Below are minimum direct gap and energy above the bulk of 17 sheets that contain bismuth, all computed with rev-vdW-DF2 using VASP 6.6.1.

| crystal | form | minimum direct gap (eV) | energy above the bulk (J/m²) |
|---|---|---|---|
| Bi2Te3 | 3 layers | 0.45 | 0.35 |
| BiSb3Te2Se4 | 2 layers | 0.52 | 0.34 |
| BiSb3Te5Se | single layer | 0.93 | 0.36 |
| BiSb5Te7Se2 | single layer | 0.92 | 0.33 |
| BiSbTeSe2 | 2 layers | 0.57 | 0.36 |
| GeBiSbS4 | 2 layers | 0.59 | 0.31 |
| BiTeCl | 2 layers | 1.02 | 0.31 |
| NbSn2BiO6 | 2 layers | 2.44 | 0.21 |
| BiSbTe2S | 2 layers | 0.43 | 0.42 |
| SnBiSbSe4 | single layer | 0.85 | 0.34 |
| GaBi2SbTe6 | single layer | 0.68 | 0.37 |
| AgBiPCl | single layer | 0.87 | 0.81 |
| MoBiN3 | single layer | 0.32 | 2.06 |
| Bi2Te2Se | 2 layers | 0.55 | 0.38 |
| Bi2BrClO2 | single layer | 3.03 | 0.33 |
| AgBiP2Se6 | single layer | 1.44 | 0.29 |
| BiSb3Se6 | single layer | 0.97 | 0.34 |

The largest minimum direct gap belongs to Bi2BrClO2 (3.03 eV), the smallest to MoBiN3 (0.32 eV). A higher energy above the bulk mostly goes with a smaller minimum direct gap. Compared with Bi2Te3, AgBiPCl has a higher energy above the bulk (0.81 J/m², 0.35 J/m²) and still a larger minimum direct gap (0.87 eV, 0.45 eV). Mean minimum direct gap: 1.64 eV for the 3 crystals that contain chlorine, 0.83 eV for the others.